Listed here are 16 crystals that contain oxygen together with their density, minimum direct gap and effective hole mass. The values come from r2SCAN calculations run in VASP 6.6.1.

| crystal | density (g/cm³) | minimum direct gap (eV) | hole mass (mₑ) |
|---|---|---|---|
| Na3Ta2NbB2O12 (Amm2) | 4.840 | 2.84 | 2.0 |
| V2ZnO6 (C2/m) | 4.431 | 2.53 | 1.3 |
| BaHfAl2O6 (R32) | 7.179 | 3.80 | 1.1 |
| TiSiGeO6 (P2) | 2.713 | 4.84 | 2.5 |
| In2Cd3SnO8 (Cm) | 6.720 | 0.78 | 4.7 |
| Y4HfSi3O14 (R-3m) | 5.888 | 5.05 | 1.6 |
| HfSiO4 (P2_1/c) | 7.564 | 3.67 | 2.0 |
| Ta4Ag2O11 (R-3c) | 8.955 | 2.89 | 2.1 |
| LaScZnO4 (I4mm) | 5.858 | 1.77 | 0.7 |
| TlCu7O4 (C2/m) | 6.798 | 0.82 | 0.5 |
| TaNbAl2O8 (C2) | 6.676 | 3.39 | 1.1 |
| Sr2HfPbO6 (Amm2) | 7.517 | 1.76 | 0.8 |
| Ge2Bi2O7 (Fd-3m) | 8.523 | 3.50 | 2.7 |
| TaNbAl2O8 (Immm) | 6.113 | 2.03 | 1.6 |
| TaNbO5 (Pmm2) | 6.025 | 3.01 | 2.0 |
| MoPb2O5 (C2/m) | 7.010 | 3.30 | 2.0 |

The density ranges from 2.713 g/cm³ for TiSiGeO6 to 8.955 g/cm³ for Ta4Ag2O11. There is no clear connection between the effective hole mass and the density of these crystals.